Lattice parameter a and density of crystals of space group Fm-3m that contain oxygen

Below are calculated values of lattice parameter a and density for 13 crystals of space group Fm-3m that contain oxygen. The calculations used PET-OMAD-S in UPET. The column of mean atomic mass comes from the formula, not from the calculations.

| crystal | a (Å) | mean atomic mass (u) | density (g/cm³) |
|---|---|---|---|
| NaW2O6 | 7.6834 | 54 | 7.127 |
| Sr2GaSbO6 | 7.8812 | 46 | 6.278 |
| ZnWPb2O6 | 7.9760 | 76 | 9.944 |
| Sr2ZrTiO6 | 8.0124 | 41 | 5.298 |
| MgPb2TeO6 | 8.0410 | 66 | 8.461 |
| Ba2ZrGeO6 | 8.0606 | 53 | 6.779 |
| SrCaSn2O6 | 8.0789 | 46 | 5.809 |
| Ba2ZnWO6 | 8.0971 | 62 | 7.756 |
| ZrNbPb2O6 | 8.1818 | 69 | 8.423 |
| BaSrHf2O6 | 8.2505 | 68 | 8.018 |
| Sr2YSbO6 | 8.2913 | 48 | 5.616 |
| Ba2ZrSnO6 | 8.3024 | 58 | 6.739 |
| Ba2CaMoO6 | 8.3489 | 51 | 5.783 |

Where the density is higher, the mean atomic mass is mostly higher too. Sr2GaSbO6 and Ba2CaMoO6 do not fit the tendency. The density is 6.278 g/cm³ for Sr2GaSbO6 and 5.783 g/cm³ for Ba2CaMoO6. The mean atomic mass is 46 u for Sr2GaSbO6 and 51 u for Ba2CaMoO6, so the mean atomic mass of Sr2GaSbO6 is lower. More room per atom explains why Ba2CaMoO6 is less dense than Sr2GaSbO6. The volume per atom is 14.549 Å³ for Ba2CaMoO6 and 12.238 Å³ for Sr2GaSbO6. This difference outweighs the heavier atoms of Ba2CaMoO6. Density depends on nothing but these two quantities.